### Computed density of states near the Fermi level and work function of films with (111) faces

Below are the density of states near the Fermi level and work function of 10 films with (111) faces. Every value was computed with PW91 using PySCF. Structures were not relaxed in these runs but taken from a prior relaxation with PBEsol.

| crystal | crystal structure | film | DOS within 0.2 eV of the Fermi level (states/eV per atom) | work function (eV) |
|---|---|---|---|---|
| Pd(111) | fcc | 6.7 Å | 2.258 | 5.361 |
| ZrTi(111) | – | 10 Å, Ti at the surface | 1.538 | 3.891 |
| Ag2Au3(111) | – | 12 Å, Ag at the surface | 0.281 | 4.600 |
| Rh(111) | fcc | 10.9 Å | 1.536 | 5.330 |
| LaTl3(111) | Cu3Au type | 8.3 Å | 0.945 | 3.508 |
| ZrHf(111) | – | 10 Å, Hf at the surface | 1.537 | 4.419 |
| Ag3Pt(111) | Cu3Au type | 9.3 Å | 0.275 | 4.834 |
| ZrTa(111) | – | 10 Å, Ta at the surface | 1.728 | 4.727 |
| Au(111) | fcc | 7.1 Å | 0.307 | 5.186 |
| Zr(111) | – | 10 Å, Zr at the surface | 1.520 | 4.480 |

The density of states near the Fermi level is highest for Pd(111) and lowest for Ag3Pt(111), at 2.258 states/eV per atom and 0.275 states/eV per atom respectively. Set against each other, the density of states near the Fermi level and the work function of these crystals show no clear connection. ZrTi(111) and Rh(111) have almost the same density of states near the Fermi level (1.538 states/eV per atom and 1.536 states/eV per atom), but their work function differs clearly: 3.891 eV against 5.330 eV.